Here we look at 7 crystals of space group P-6m2. Their mean nearest-neighbour distance, maximum zone-centre phonon frequency without LO shift and formation energy were calculated with SevenNet-0+D3(BJ), using SevenNet 0.13.0, and are collected in the table.

| crystal | mean nearest-neighbour distance (Å) | max. phonon at Γ, no LO shift (cm⁻¹) | formation energy (eV/atom) |
|---|---|---|---|
| GaInTe2 | 2.689 | 242 | −0.2861 |
| In2SeS | 2.598 | 284 | −0.5478 |
| GaInSe2 | 2.559 | 265 | −0.5249 |
| Ga2TeSe | 2.501 | 280 | −0.4262 |
| WMoS4 | 2.406 | 418 | −1.0295 |
| Y2GaInO6 | 2.075 | 682 | −2.7391 |
| TiSiO4 | 1.670 | 1192 | −2.8951 |

The highest maximum zone-centre phonon frequency without LO shift in the table is that of TiSiO4, at 1192 cm⁻¹. At the other end stands GaInTe2, with 242 cm⁻¹. On the whole, the formation energy decreases as the maximum zone-centre phonon frequency without LO shift increases.

Not every pair follows this. Although Ga2TeSe has a higher maximum zone-centre phonon frequency without LO shift than GaInSe2 (280 cm⁻¹ against 265 cm⁻¹), its formation energy is higher (−0.4262 eV/atom against −0.5249 eV/atom). Splitting the table helps: the 3 crystals that contain selenium average 276 cm⁻¹ in maximum zone-centre phonon frequency without LO shift, while the others average 634 cm⁻¹.